**Computed effective hole mass, band gap, density and effective electron mass of crystals that contain scandium**

We run CP2K with LDA on 19 crystals that contain scandium and report their calculated effective hole mass, band gap, density and effective electron mass in the table.

```
crystal	structure	hole mass (mₑ)	band gap (eV)	density (g/cm³)	electron mass (mₑ)
ScInN2	I4_1/amd	0.5	1.61	6.68	0.2
ScBi2SbSe6	R3m	0.2	0.35	6.82	0.3
YScGaN3	Cm	0.5	1.81	5.02	0.3
ScZnGaO4	R3m	2.3	2.41	5.27	0.3
Sc4InN5	R-3m	0.4	0.33	5.41	0.4
ScInN2	Pmn2_1	1.1	1.63	5.37	0.4
Sc4Sb3AsTe4Se8	R3m	0.2	0.39	5.81	0.4
ScGaInN3	P2_1	3.7	2.18	5.64	0.4
YScAl2O6	P-3m1	1.1	4.08	4.41	0.4
ScAl2InO6	P-3m1	1.5	2.97	4.97	0.5
Sc2AlInN4	R-3m	0.6	1.27	5.65	0.5
KScTe2	R-3m	0.2	0.56	4.67	0.5
Sc2AlIn2N5	R3m	0.7	1.69	6.32	0.6
ScSbTe2Se	P2_1/m	0.4	0.61	5.85	0.6
LaSc2S4I	P4/mmm	0.5	0.43	3.46	0.7
ScBS3	R-3c	0.5	1.12	2.78	0.7
LaScO3	P3m1	1.9	3.53	5.81	0.9
ScAlSnPbO6	R3	1.7	2.24	7.09	1.2
ScFeBiSbO6	R3	4.6	0.98	6.92	2.9
```

In this table, the density and the effective hole mass show no clear relation. The 4 crystals that contain antimony have a mean density of 6.35 g/cm³, the others one of 5.24 g/cm³. Whether all of these crystals can be made lies beyond what such calculations show, and some are known only on paper.